This table gives computed density of states near the Fermi level, net spin moment per atom and density for 9 crystals of space group Fm-3m. The calculations used PBEsol as implemented in VASP 6.6.1.

```
crystal    DOS within 0.2 eV of the Fermi level (states/eV per atom)  net moment per atom (μB)  density (g/cm³)
Cs2NaMnF6                                                       0.49                       0.4            4.667
Cs2LiMnF6                                                       0.47                       0.4            4.799
Cs2CoAgF6                                                       0.97                       0.3            5.578
Sr2FeMoS6                                                       0.73                       0.3            4.270
Sr2HfCrO6                                                       0.39                       0.2            6.820
Ba2CaOsO6                                                       0.51                       0.2            6.871
La2TiMnO6                                                       0.30                       0.1            6.994
Lu2TiCoO6                                                       0.24                       0.1            8.684
TiCu7                                                           0.72                       0.1            8.478
```

A higher density usually goes with a smaller net spin moment per atom in this set. An exception appears for Cs2LiMnF6 and Sr2FeMoS6. Their densities are 4.799 g/cm³ and 4.270 g/cm³, so the density of Cs2LiMnF6 is higher. Their net spin moments per atom are 0.4 μB and 0.3 μB, so the net spin moment per atom of Cs2LiMnF6 is larger. The 3 crystals that contain titanium have a mean density of 8.052 g/cm³. The remaining crystals average 5.501 g/cm³. The density spans from 4.270 g/cm³ for Sr2FeMoS6 to 8.684 g/cm³ for Lu2TiCoO6.